Calculated net spin moments per atom for crystals of space group R-3m

For 10 crystals of space group R-3m, the net spin moments per atom given here were computed with SCAN, using VASP 6.6.1. Atomic positions and cells were taken from a prior relaxation with PBE. No calculation lies behind the mean atomic mass, which is determined by the composition given in the formula.

| crystal | net moment per atom (μB) | mean atomic mass (u) |
|---|---|---|
| Mn2SO | 0.00 | 39.5 |
| MnSe | 0.00 | 67.0 |
| MnO | 0.00 | 35.5 |
| Fe2SO | 0.00 | 39.9 |
| Co2SO | 0.00 | 41.5 |
| Ni3Pd2 | 0.65 | 77.8 |
| KCrSe2 | 0.75 | 62.3 |
| AlInFe2Co4 | 1.30 | 61.2 |
| In2Fe3 | 1.46 | 79.4 |
| FePd | 1.70 | 81.1 |

- Separating out the 4 crystals that contain oxygen gives a mean net spin moment per atom of 0.00 μB for that group and 0.98 μB for the remainder.
- As a rule, though with exceptions, a crystal whose net spin moment per atom is larger also has a higher mean atomic mass.
- Not every pair follows it, however. For AlInFe2Co4 the net spin moment per atom is 1.30 μB and for MnSe it is 0.00 μB, so AlInFe2Co4 has the larger net spin moment per atom, but its mean atomic mass of 61.2 u is lower than the 67.0 u found for MnSe.